Point defects in crystals that contain aluminium and their computed change in volume per atom, distance to the site's neighbours and maximum atomic spin moment

The values of change in volume per atom, distance to the site's neighbours and maximum atomic spin moment below were calculated, not measured. They cover 12 point defects in crystals that contain aluminium and were obtained with PBEsol in the unnamed code.

| crystal | crystal structure | defect | change in volume (%) | mean distance to neighbours (Å) | max. spin moment of an atom (μB) |
|---|---|---|---|---|---|
| NbAl3 | I4/mmm | 20% Mn | −1.9 | 2.76 | 2.1 |
| MnAlGe | P4/nmm | 12.5% Sn | 2.2 | 2.71 | 1.9 |
| Al2CoAg | P4/mmm | Pb-doped, cell of 32 atoms | 3.0 | 2.65 | 0.6 |
| Al2Ru | Fddd | 12.5% Mn | −0.5 | 2.62 | 1.1 |
| Mn3Al10 | P6_3/mmc | Fe-doped, cell of 26 atoms | −0.2 | 2.59 | 1.1 |
| TiAlCo2 | Heusler | Ga-doped, cell of 32 atoms | −0.1 | 2.50 | 0.6 |
| AlGaO3 | R32 | Ce-doped, cell of 40 atoms | 4.5 | 2.32 | 0.8 |
| BaAl2O4 | P6_322 | P-doped, cell of 42 atoms | 5.6 | 2.30 | 0.4 |
| CaAl2O4 | P2_1/m | 3.12% P | 3.9 | 2.24 | 0.4 |
| AlPO4 | I-4 | Pb-doped, −1% biaxial strain in the (001) plane, cell of 48 atoms | 1.4 | 2.21 | 0.1 |
| YAlO3 | R32 | Ge-doped, cell of 40 atoms | 1.6 | 2.12 | 0.2 |
| ZnAl2O4 | spinel | Ni-doped, cell of 56 atoms | 0.1 | 1.96 | 0.7 |

The distance to the site's neighbours and the maximum atomic spin moment tend to rise together. The tendency does not hold for P-doped BaAl2O4 and Ni-doped ZnAl2O4. P-doped BaAl2O4 has a larger distance to the site's neighbours (2.30 Å vs. 1.96 Å). Its maximum atomic spin moment is nonetheless smaller (0.4 μB vs. 0.7 μB). The largest maximum atomic spin moment belongs to NbAl3 with 20% Mn. The smallest belongs to Pb-doped AlPO4.